## Table of median optical transition energy, refractive index at 589 nm and refractive index at 193 nm for crystals that contain fluorine

Each of the 10 crystals that contain fluorine in the table has its median optical transition energy, refractive index at 589 nm and refractive index at 193 nm listed, as calculated with r2SCAN (shifted to the evGW0@r2SCAN gap) in VASP.

| crystal | median optical transition energy (eV) | refractive index at 589 nm | refractive index at 193 nm |
|---|---|---|---|
| Sc2In2P3F3 (C2) | 4.59 | 3.19 | 1.501 |
| Sc2In2N3F3 (C2) | 7.10 | 2.25 | 2.067 |
| VTlF8 (Amm2) | 10.07 | 1.66 | 2.313 |
| NbTlF8 (Amm2) | 12.97 | 1.60 | 1.867 |
| TaTlF8 (Amm2) | 13.93 | 1.58 | 1.804 |
| TlSbF8 (Amm2) | 14.42 | 1.51 | 1.667 |
| NaCdF3 (cubic perovskite) | 16.27 | 1.33 | 1.412 |
| CsCdF3 (cubic perovskite) | 16.81 | 1.49 | 1.588 |
| KCdF3 (cubic perovskite) | 18.14 | 1.38 | 1.456 |
| RbCdF3 (cubic perovskite) | 18.56 | 1.42 | 1.498 |

The refractive index at 589 nm and the median optical transition energy tend to move in opposite directions: a higher refractive index at 589 nm usually comes with a lower median optical transition energy. An exception appears with RbCdF3 (refractive index at 589 nm 1.42, median optical transition energy 18.56 eV) and NaCdF3 (refractive index at 589 nm 1.33, median optical transition energy 16.27 eV): the crystal with the higher refractive index at 589 nm, RbCdF3, has the higher median optical transition energy. RbCdF3 tops the table in median optical transition energy with 18.56 eV, while Sc2In2P3F3 comes last with 4.59 eV.